Minimum direct gap and lattice parameter b computed for crystals of space group Pm that contain selenium

We used GPAW with PBE+D3(BJ) to calculate the minimum direct gap and lattice parameter b of 9 crystals of space group Pm that contain selenium, and the table summarizes what came out. The mean atomic mass is not a result of the calculations but follows directly from the formula.

```
crystal      mean atomic mass (u)  minimum direct gap (eV)   b (Å)
W3MoSe3S5                    87.1                    1.177  3.1973
PtSnSeS3                     81.5                    0.841  3.6833
Sn2Se3S                      84.4                    0.735  3.7939
W3MoTe3Se5                  118.8                    0.770  3.3353
BiSb3Te2Se4                 114.5                    0.256  4.1276
Mo4Te3Se5                    96.8                    0.854  3.3552
Sc3SbTe3Se3                  87.6                    0.892  3.9969
Sb2As2Te5Se                 111.0                    0.267  4.1111
Ga2In2TeSe3                  91.7                    0.291  3.9571
```

As a rule, though not in every case, the crystals with a larger minimum direct gap are those with a smaller lattice parameter b. A counterexample is Sc3SbTe3Se3, whose minimum direct gap (0.892 eV) is larger than that of W3MoTe3Se5 (0.770 eV) but whose lattice parameter b (3.9969 Å) is larger than the value for W3MoTe3Se5 (3.3353 Å). Of all the crystals listed, BiSb3Te2Se4 has the largest lattice parameter b (4.1276 Å) and W3MoSe3S5 the smallest (3.1973 Å).